### Band gap, lattice parameter a and formation energy of crystals of space group P-6m2 that contain hydrogen

This table gives calculated band gap, lattice parameter a and formation energy for 6 crystals of space group P-6m2 that contain hydrogen. The method is r2SCAN, and the calculations were done in VASP.

```
crystal,band gap (eV),a (Å),formation energy (eV/atom)
KCdHCO3,2.0,5.2926,-1.3306
RbCdHCO3,1.6,5.3685,-1.2785
CsCdHCO3,1.2,5.4557,-1.2020
CdAgHCO3,2.3,5.1606,-0.8368
KMgScH6,1.5,5.7951,-0.2105
Zn2PH,0.0,3.9874,0.0874
```

Among these crystals, KMgScH6 has the largest lattice parameter a (5.7951 Å) and Zn2PH the smallest lattice parameter a (3.9874 Å). Sorted by formation energy, the crystals show no orderly pattern in their lattice parameters a. Replacing one element by the next one down its group raises the lattice parameter a each time: KCdHCO3 5.2926 Å, RbCdHCO3 5.3685 Å, CsCdHCO3 5.4557 Å.

Such calculations leave open whether every one of these crystals can be made. Some of them exist only on paper.